### Overview of formation energy, minimum direct gap and density for crystals that contain aluminium

For 9 crystals that contain aluminium we calculated the formation energy, minimum direct gap and density with r2SCAN-L in VASP 6.6.1, and the results are in the table below.

| crystal | structure | formation energy (eV/atom) | minimum direct gap (eV) | density (g/cm³) |
|---|---|---|---|---|
| AlAu2BSe4 | I-4 | -0.2345 | 0.552 | 7.1 |
| Al2BAs3 | P3m1 | -0.2342 | 0.574 | 4.0 |
| Al2InAs3 | P3m1 | -0.4922 | 1.144 | 4.4 |
| AlAg2BSe4 | I-4 | -0.3959 | 1.645 | 5.4 |
| AlP | P4_2/mnm | -0.6720 | 2.113 | 2.3 |
| Al4C3 | R-3m | -0.2627 | 2.232 | 3.0 |
| Na2AlBSe4 | I-4 | -0.8686 | 3.121 | 3.6 |
| AlP | zinc blende | -0.7440 | 3.679 | 2.4 |
| CsAlC2O6 | R-3 | -2.0137 | 5.081 | 3.6 |

The highest density in the table belongs to AlAu2BSe4 (7.1 g/cm³), the lowest density to AlP (P4_2/mnm) (2.3 g/cm³). There is a rough trend that the minimum direct gap is smaller where the density is higher.

The trend breaks for CsAlC2O6 and AlP (P4_2/mnm). CsAlC2O6 has a density of 3.6 g/cm³ and AlP (P4_2/mnm) one of 2.3 g/cm³, yet the minimum direct gap is 5.081 eV for CsAlC2O6 and 2.113 eV for AlP (P4_2/mnm), so larger for CsAlC2O6. Crystals that contain selenium (3 of them) have a mean density of 5.4 g/cm³, compared with 3.3 g/cm³ for the others. Whether all of these crystals can be made is not something these calculations show, and a few of them exist only on paper.